For 13 crystals with the spinel structure, lattice parameter a, bulk modulus and minimum optical phonon frequency were computed with PET-OMat-S, using UPET 0.3.1, and are collected below.

| crystal | a (Å) | bulk modulus (GPa) | min. optical phonon at Γ (cm⁻¹) |
|---|---|---|---|
| Rb2WO4 | 10.5385 | 32.8 | 38.9 |
| ZnCr2Te4 | 11.4360 | 51.4 | 64.1 |
| Sc2FeSe4 | 11.0318 | 60.9 | 58.2 |
| ZnCo2Te4 | 10.9856 | 61.9 | 74.7 |
| ZnFe2Se4 | 10.2364 | 65.7 | −29.7 |
| Ga2CdS4 | 10.5272 | 70.2 | 67.1 |
| CaAl2S4 | 10.6054 | 70.2 | 122.0 |
| Cr2NiSe4 | 10.2964 | 75.5 | 86.9 |
| Co2NiTe4 | 10.5902 | 86.0 | 82.9 |
| AlCd2O4 | 8.9653 | 129.7 | 65.4 |
| ZrFe2O4 | 8.8917 | 141.5 | 132.3 |
| TiNi2O4 | 8.4134 | 178.4 | 152.6 |
| Al2NiO4 | 8.1692 | 186.3 | 188.2 |

The highest bulk modulus in the table belongs to Al2NiO4 (186.3 GPa), the lowest bulk modulus to Rb2WO4 (32.8 GPa). Sorting by lattice parameter a roughly reverses the order by bulk modulus, with a larger lattice parameter a usually meaning a lower bulk modulus. An exception is Co2NiTe4 against ZnFe2Se4. Its lattice parameter a is larger (10.5902 Å against 10.2364 Å), yet its bulk modulus is higher (86.0 GPa against 65.7 GPa). One more exception: ZnCo2Te4 has a larger lattice parameter a than Rb2WO4 (10.9856 Å against 10.5385 Å), and yet its bulk modulus of 61.9 GPa is higher than Rb2WO4's 32.8 GPa. The 5 crystals that contain oxygen have a mean bulk modulus of 133.7 GPa, against 67.7 GPa for the rest. Where the table lists a negative phonon frequency, read it as imaginary. Such a mode means that this form of the structure is not stable.